I ran vdW-DF-cx calculations in SIESTA on 8 films that contain silicon, and the table below collects their density of states near the Fermi level and work function. I used structures that had already been relaxed with PBE.

| crystal | crystal structure | film | DOS within 0.2 eV of the Fermi level (states/eV per atom) | work function (eV) |
|---|---|---|---|---|
| W3MoSi8(010) | Immm | 3.9 Å | 1.1 | 4.5 |
| TiSi(100) | Cmmm | 7.3 Å | 0.7 | 3.7 |
| Ba3Al2Si2(010) | Immm | 10.2 Å | 0.6 | 1.3 |
| TiNiSi2(100) | Pmn2_1 | 3.8 Å | 0.6 | 4.4 |
| TiSiGe(110) | F222 | 8.5 Å | 0.6 | 3.9 |
| PdPtSiGe(010) | Pmc2_1 | 6.2 Å | 0.5 | 4.7 |
| Co2NiSi6(100) | Immm | 5.7 Å | 0.5 | 4.8 |
| Co2PtSi6(001) | Immm | 11.5 Å | 0.5 | 4.8 |

On the whole, a larger work function mostly comes with a lower density of states near the Fermi level here. I note an exception in W3MoSi8(010) and Ba3Al2Si2(010). The work function is 4.5 eV for W3MoSi8(010) and 1.3 eV for Ba3Al2Si2(010), and the density of states near the Fermi level is 1.1 states/eV per atom and 0.6 states/eV per atom, so the density of states near the Fermi level of W3MoSi8(010) is higher.